# Films with (010) faces: electron affinity and minimum direct gap

The electron affinity and minimum direct gap of 10 films with (010) faces were calculated with LDA in VASP 6.6.1, and the results are collected in the following table. All values refer to crystal structures that had been relaxed with r2SCAN in an earlier step.

```json
[
  {"crystal": "HgP4(010)", "crystal structure": "P2_1/c", "film": "13.0 Å", "electron affinity (eV)": 4.67, "minimum direct gap (eV)": 0.4},
  {"crystal": "In3AsP2(010)", "crystal structure": "Imm2", "film": "18.9 Å", "electron affinity (eV)": 4.67, "minimum direct gap (eV)": 0.5},
  {"crystal": "Na3In2CoO6(010)", "crystal structure": "C2/m", "film": "14.1 Å", "electron affinity (eV)": 3.52, "minimum direct gap (eV)": 0.6},
  {"crystal": "TlAgTe(010)", "crystal structure": "Pnma", "film": "9.7 Å", "electron affinity (eV)": 3.87, "minimum direct gap (eV)": 0.9},
  {"crystal": "AlGa2As3(010)", "crystal structure": "Imm2", "film": "12.1 Å", "electron affinity (eV)": 4.45, "minimum direct gap (eV)": 1.2},
  {"crystal": "YScInN3(010)", "crystal structure": "Imm2", "film": "9.4 Å", "electron affinity (eV)": 3.05, "minimum direct gap (eV)": 1.3},
  {"crystal": "Al4As3P(010)", "crystal structure": "Cm", "film": "4.0 Å", "electron affinity (eV)": 3.94, "minimum direct gap (eV)": 2.2},
  {"crystal": "Na5LiC6(010)", "crystal structure": "Imm2", "film": "18.2 Å", "electron affinity (eV)": 1.76, "minimum direct gap (eV)": 3.2},
  {"crystal": "CaH2(010)", "crystal structure": "Pnma", "film": "3.5 Å", "electron affinity (eV)": 2.36, "minimum direct gap (eV)": 3.4},
  {"crystal": "RbK2Cl3(010)", "crystal structure": "Immm", "film": "9.5 Å", "electron affinity (eV)": 1.66, "minimum direct gap (eV)": 4.7}
]
```

Among the entries, 3 crystals contain phosphorus. Their mean electron affinity is 4.43 eV, against 2.95 eV for the rest of the table. Electron affinity and minimum direct gap are negatively correlated in this set: crystals whose electron affinity is larger mostly have a smaller minimum direct gap. The trend does not hold for AlGa2As3(010) and Na3In2CoO6(010). Although the electron affinity of AlGa2As3(010), 4.45 eV, is larger than that of Na3In2CoO6(010), 3.52 eV, the minimum direct gap of AlGa2As3(010) (1.2 eV) is larger than that of Na3In2CoO6(010) (0.6 eV).